Here we compare 6 crystals that contain cadmium. For each one the table gives the elastic constant C12, volume per atom and maximum zone-centre phonon frequency without LO shift. The values come from SevenNet-0 calculations in SevenNet.

```
crystal,C12 (GPa),volume per atom (Å³),"max. phonon at Γ, no LO shift (cm⁻¹)"
MgZn5Cd2S8 (P3m1),47.7,22.014,333.31
TiCd2 (P6_3/mmc),43.4,20.044,320.82
Mg6Cd2CN (P4/mmm),49.1,17.513,530.64
BaCaCd2O4 (P4/mmm),122.5,16.487,513.56
YInCd2O5 (P6_3/mmc),105.1,15.737,523.49
Zn2Ga2CdO6 (R3m),131.1,12.225,618.39
```

- The maximum zone-centre phonon frequency without LO shift ranges from 320.82 cm⁻¹ for TiCd2 to 618.39 cm⁻¹ for Zn2Ga2CdO6.
- As a rule, a higher maximum zone-centre phonon frequency without LO shift comes with a smaller volume per atom. The rule is a tendency, not a law.
- An exception is MgZn5Cd2S8 against TiCd2: MgZn5Cd2S8 has the higher maximum zone-centre phonon frequency without LO shift of the two (333.31 cm⁻¹ against 320.82 cm⁻¹), yet its volume per atom of 22.014 Å³ is larger than that of TiCd2 (20.044 Å³).
- The mean maximum zone-centre phonon frequency without LO shift is 551.81 cm⁻¹ for the 3 crystals that contain oxygen and 394.92 cm⁻¹ for all others.